Crystals of space group P1 and their calculated volume per atom and density

For 9 crystals of space group P1, the volume per atom and density were calculated with PBE, using VASP 6.6.1, and are collected in the table that follows. The mean atomic mass requires no calculation of the kind described above, since it is fixed by the formula.

```
crystal,mean atomic mass (u),volume per atom (Å³),density (g/cm³)
ZnCdSe4S2,69.72,29.6,3.91
Li3Ga5,46.18,16.3,4.70
CdP,71.69,19.9,5.99
Pt9Rh7,154.76,14.9,17.25
Ga3CuAg5AuSn2,103.87,19.1,9.04
Au7Pt9,195.91,16.5,19.72
CuO,39.77,9.6,6.91
AlB2As3,45.56,16.9,4.46
Mg4Cd,41.93,24.4,2.85
```

In most cases, the crystals whose density is higher are also those whose mean atomic mass is higher. The tendency does not hold in every case. Compare CuO and ZnCdSe4S2: the former has the higher density (6.91 g/cm³ against 3.91 g/cm³), but its mean atomic mass is lower (39.77 u against 69.72 u). Although the atoms of ZnCdSe4S2 are heavier than those of CuO, ZnCdSe4S2 has the lower density. This follows from the volume per atom, which is 29.6 Å³ for ZnCdSe4S2 and only 9.6 Å³ for CuO. The larger volume more than offsets the greater mass. If we separate the 3 crystals that contain cadmium from the rest, we find a mean density of 4.25 g/cm³ for them and of 10.35 g/cm³ for the others.